# Crystals of two elements: Grüneisen parameter, linear thermal expansion coefficient at 300 K and Young's modulus

The table lists the Grüneisen parameter, linear thermal expansion coefficient at 300 K and Young's modulus of 8 crystals of two elements, as calculated with PET-OMAD-S in UPET.

\begin{tabular}{lrrrr}
\hline
crystal & structure & Grüneisen parameter at 300 K & linear thermal expansion at 300 K (×10⁻⁶/K) & Young's modulus (GPa) \\
\hline
TlHg & CsCl type & 2.6 & 41.64 & 8.11 \\
LiCu3 & Cu3Au type & 1.8 & 17.96 & 110.11 \\
BaO & zinc blende & 0.9 & 8.50 & 8.85 \\
VCr3 & Fm-3m & 1.7 & 8.14 & 194.05 \\
ScN & rock salt & 1.6 & 7.88 & 379.63 \\
HfC & rock salt & 1.7 & 6.63 & 388.78 \\
RhIr & P4/mmm & 2.3 & 6.49 & 534.61 \\
OsSi & P2\_13 & 1.0 & 4.43 & 174.64 \\
\hline
\end{tabular}

When the crystals are compared by linear thermal expansion coefficient at 300 K, those with the larger values are mostly found to have a lower Young's modulus. An exception is found for ScN and OsSi: the linear thermal expansion coefficient at 300 K of ScN is larger (7.88 ×10⁻⁶/K against 4.43 ×10⁻⁶/K), yet its Young's modulus is higher (379.63 GPa against 174.64 GPa).